The table lists densities of states near the Fermi level for 18 crystals of three elements, calculated with PBE in CP2K 2026.2. The calculations use structures relaxed with PBEsol. The mean atomic mass is not a calculated result but follows from the formula.

```
crystal          structure  mean atomic mass (u)  DOS within 0.2 eV of the Fermi level (states/eV per atom)
Ti6CuIr               Pm-3                 67.87                                                      1.332
FeNi6Pt             P4/mmm                 75.39                                                      1.160
TiMoN               I4_1md                 52.61                                                      0.831
ZnCo2Ge            Heusler                 63.97                                                      0.662
Ti3TaSi4              Pmmm                 54.61                                                      0.584
Al4NiRu               R-3m                 44.62                                                      0.548
MnRuP2              P2_1/m                 54.49                                                      0.541
HfTi2Si3              Cmmm                 59.75                                                      0.518
LaInPd2           P6_3/mmc                116.64                                                      0.518
LaRu2As2            I4/mmm                 98.18                                                      0.492
FeNiB2              P2_1/m                 34.04                                                      0.419
Al2RhRu             P4/mmm                 64.49                                                      0.406
NbPbO3    cubic perovskite                 69.62                                                      0.378
Mg3NiC4               Immm                 22.46                                                      0.320
OsTcO6              P4/mmm                 47.90                                                      0.295
ZrTa2C3               Immm                 81.53                                                      0.285
Zn2Sn2C3               R3m                 57.74                                                      0.140
PtIrSi2             P2_1/m                110.87                                                      0.130
```

The mean atomic mass and the density of states near the Fermi level show no clear relation in this table. The density of states near the Fermi level ranges from 0.130 states/eV per atom for PtIrSi2 to 1.332 states/eV per atom for Ti6CuIr. Separating the 4 crystals that contain titanium gives a mean density of states near the Fermi level of 0.816 states/eV per atom for them and 0.450 states/eV per atom for the rest.